We calculated the outward shift of the neighbours and maximum gap near the Fermi level of 16 point defects in crystals that contain sulfur with PBEsol in VASP 6.6.1. The results are collected in the table below.

<table>
<tr><th>crystal</th><th>crystal structure</th><th>defect</th><th>mean outward shift of neighbours (Å)</th><th>max. gap near the Fermi level (eV)</th></tr>
<tr><td>NaBiSeS</td><td>R3m</td><td>Bi vacancy, cell of 27 atoms</td><td>0.2</td><td>1.655</td></tr>
<tr><td>Mo4Se7S</td><td>–</td><td>Se vacancy (site 1 of 3), sheet, cell of 35 atoms</td><td>0.0</td><td>1.103</td></tr>
<tr><td>Sb4Te4SeS</td><td>–</td><td>Sb vacancy (site 4 of 4), sheet, cell of 19 atoms</td><td>-0.1</td><td>0.584</td></tr>
<tr><td>Al2CdS4</td><td>I-4</td><td>Al vacancy (site 2 of 2), cell of 34 atoms</td><td>0.0</td><td>2.283</td></tr>
<tr><td>ZrHfS4</td><td>–</td><td>S vacancy (next to 2 Hf and 1 Zr), sheet, cell of 35 atoms</td><td>0.4</td><td>1.258</td></tr>
<tr><td>Bi2Sb2Te5S</td><td>–</td><td>Sb-on-Te antisite (site 1 of 5), sheet, cell of 20 atoms</td><td>-0.1</td><td>0.614</td></tr>
<tr><td>Sn3Se2S4</td><td>–</td><td>Sn vacancy (next to 3 S and 3 Se), sheet, cell of 26 atoms</td><td>-0.4</td><td>0.685</td></tr>
<tr><td>PtSn3SeS7</td><td>R3m</td><td>Pt-on-Sn antisite, cell of 24 atoms</td><td>-0.2</td><td>0.723</td></tr>
<tr><td>Zn4CdS5</td><td>R3m</td><td>S vacancy (site 2 of 5), cell of 29 atoms</td><td>-0.2</td><td>1.589</td></tr>
<tr><td>Mg6Te4SeS</td><td>C2/m</td><td>Mg vacancy (site 1 of 2), cell of 35 atoms</td><td>0.1</td><td>0.555</td></tr>
<tr><td>Zn3CdSe2S2</td><td>P3m1</td><td>Cd vacancy, cell of 31 atoms</td><td>-0.3</td><td>1.155</td></tr>
<tr><td>Au3PS3</td><td>R3c</td><td>S-on-P antisite, cell of 28 atoms</td><td>0.1</td><td>0.649</td></tr>
<tr><td>CdZnS2</td><td>P3m1</td><td>Cd-on-Zn antisite (site 2 of 2), cell of 32 atoms</td><td>0.1</td><td>1.288</td></tr>
<tr><td>Cd6Te2Se3S</td><td>P3m1</td><td>Se-on-Cd antisite (site 1 of 6), cell of 36 atoms</td><td>0.0</td><td>0.214</td></tr>
<tr><td>Mg5ZnS6</td><td>C2/m</td><td>Mg vacancy (site 2 of 3), cell of 23 atoms</td><td>0.0</td><td>1.789</td></tr>
<tr><td>TiP2S6</td><td>Fdd2</td><td>P-on-S antisite (site 2 of 3), cell of 36 atoms</td><td>0.0</td><td>0.550</td></tr>
</table>

- The Al vacancy in Al2CdS4 has the largest maximum gap near the Fermi level, 2.283 eV. The Se-on-Cd antisite in Cd6Te2Se3S has the smallest, 0.214 eV.
- Knowing the outward shift of the neighbours of a crystal in this table does not tell us much about its maximum gap near the Fermi level.
- Split the table in two groups. The 4 crystals that contain tellurium have a mean maximum gap near the Fermi level of 0.492 eV, and all others have a mean of 1.227 eV.